**Results for crystals of two elements: effective hole mass, minimum direct gap and volume per atom**

Calculations with SCAN in GPAW 26.7.0 give the effective hole mass, minimum direct gap and volume per atom of 12 crystals of two elements. The table collects the results.

```
crystal,hole mass (mₑ),minimum direct gap (eV),volume per atom (Å³)
SnC (zinc blende),0.2,0.9,16.00
CsF (rock salt),2.0,6.2,27.14
PbS (rock salt),0.1,0.6,26.35
MgO (wurtzite),1.1,4.2,11.74
MgS (rock salt),0.5,4.7,17.56
CaF2 (fluorite),2.0,8.2,13.32
RbI (CsCl type),0.9,4.4,43.06
Li3P (P6_3/mmc),0.7,2.5,14.67
KCl (rock salt),1.7,5.9,30.34
CdS (zinc blende),0.3,1.5,25.07
In2Te5 (I4/m),0.4,1.3,35.20
Tl2Te5 (I4/m),0.3,0.4,35.61
```

The volume per atom reaches its maximum for RbI and its minimum for MgO. The two values are 43.06 Å³ and 11.74 Å³. Knowing the minimum direct gap of a crystal in this table does not tell us much about its volume per atom.